For 18 crystals that contain gallium, the minimum direct gap, formation energy and volume per atom were calculated with LDA. The calculations were run in CP2K 2026.2, and the results are collected in the table below.

| crystal | minimum direct gap (eV) | formation energy (eV/atom) | volume per atom (Å³) |
|---|---|---|---|
| GaAlN2 (P4/mmm) | 2.2 | −0.9720 | 8.708 |
| Ga2O3 (C2/m) | 2.3 | −2.1263 | 10.391 |
| GaAl3N4 (P3m1) | 3.5 | −1.5344 | 10.427 |
| Na2AlGaO4 (P-3m1) | 1.5 | −2.1322 | 11.393 |
| Sc2Al2GaN5 (Imm2) | 2.5 | −1.6092 | 11.770 |
| Ga2InN3 (P6_3mc) | 0.6 | −0.5375 | 12.527 |
| GaAlN2 (Pmma) | 2.2 | −0.7651 | 14.742 |
| Y3GaN4 (P-43m) | 0.4 | −1.4333 | 15.716 |
| AgGaS2 (P3m1) | 1.0 | −0.5070 | 17.964 |
| Ga4InP5 (Imm2) | 1.3 | −0.3739 | 20.666 |
| AlGa2InP4 (P-42m) | 1.4 | −0.4106 | 20.997 |
| Al3GaSe6 (Cm) | 1.2 | −0.7477 | 21.421 |
| Al2Ga2As3P (R3m) | 1.1 | −0.4427 | 21.667 |
| Ga3AlAs4 (Cm) | 0.6 | −0.3612 | 22.233 |
| AlGaIn2P4 (P-4m2) | 1.2 | −0.3589 | 22.241 |
| Al2Ga3InAs6 (P3m1) | 0.2 | −0.3483 | 23.111 |
| Al2GaBSb4 (Pmm2) | 0.3 | 0.0769 | 25.294 |
| Ga2HgTe4 (I-4) | 0.8 | −0.2846 | 30.734 |

Where the minimum direct gap is larger, the volume per atom is mostly smaller. The tendency does not hold for AlGaIn2P4 and Y3GaN4: AlGaIn2P4 has the larger minimum direct gap, 1.2 eV against 0.4 eV, but a larger volume per atom, 22.241 Å³ against 15.716 Å³. AlGa2InP4 and Ga2InN3 form a second exception. AlGa2InP4 has the larger minimum direct gap of the two, at 1.4 eV against 0.6 eV. Its volume per atom, however, is larger than that of Ga2InN3, at 20.997 Å³ against 12.527 Å³. The 3 crystals that contain arsenic have a mean minimum direct gap of 0.6 eV. For the others, the mean is 1.5 eV.